The work function, surface energy and mean nearest-neighbour distance of some films with (001) faces that contain molybdenum

This table covers 12 films with (001) faces that contain molybdenum. For each one it gives the work function, surface energy and mean nearest-neighbour distance. We calculated these with PBE, using GPAW 26.7.0.

\begin{tabular}{lrrrrr}
\hline
crystal & crystal structure & film & work function (eV) & surface energy (J/m²) & mean nearest-neighbour distance (Å) \\
\hline
W2MoSi4Ge2(001) & C2 & 13.4 Å & 4.35 & 1.473 & 2.520 \\
MoGe(001) & P2\_13 & 7.5 Å & 4.18 & 1.667 & 2.528 \\
MoSiGe(001) & Cmcm & 4.6 Å & 4.29 & 1.806 & 2.546 \\
FeMoGe2(001) & P2\_1 & 9.8 Å & 4.44 & 1.821 & 2.403 \\
Ti2MoSi6(001) & C222 & 19.6 Å & 3.73 & 1.935 & 2.560 \\
WMo2Si6(001) & C222 & 13.2 Å & 4.21 & 1.935 & 2.524 \\
NbWMo(001) & Cmcm & 4.6 Å & 4.45 & 2.713 & 2.638 \\
WMo(001) & P2\_1/m & 5.2 Å & 4.12 & 2.959 & 2.532 \\
WMo6(001) & C2/m & 15.7 Å & 3.82 & 3.092 & 2.654 \\
W3Mo4(001) & C2/m & 15.7 Å & 3.80 & 3.157 & 2.665 \\
Mo(001) & bcc & 9.5 Å & 3.85 & 3.202 & 2.644 \\
W5Mo2(001) & C2/m & 10.5 Å & 3.93 & 3.384 & 2.644 \\
\hline
\end{tabular}

Of all the crystals, W5Mo2(001) has the highest surface energy (3.384 J/m²). W2MoSi4Ge2(001) has the lowest surface energy (1.473 J/m²). There is a trend in the table. Crystals with a higher surface energy tend to have a larger mean nearest-neighbour distance. An exception is WMo2Si6(001). Its surface energy is higher than that of MoSiGe(001), at 1.935 J/m² against 1.806 J/m². Its mean nearest-neighbour distance is smaller, though, at 2.524 Å against 2.546 Å. 4 crystals in the table contain germanium. Their mean surface energy is 1.692 J/m². The other crystals have a mean surface energy of 2.797 J/m².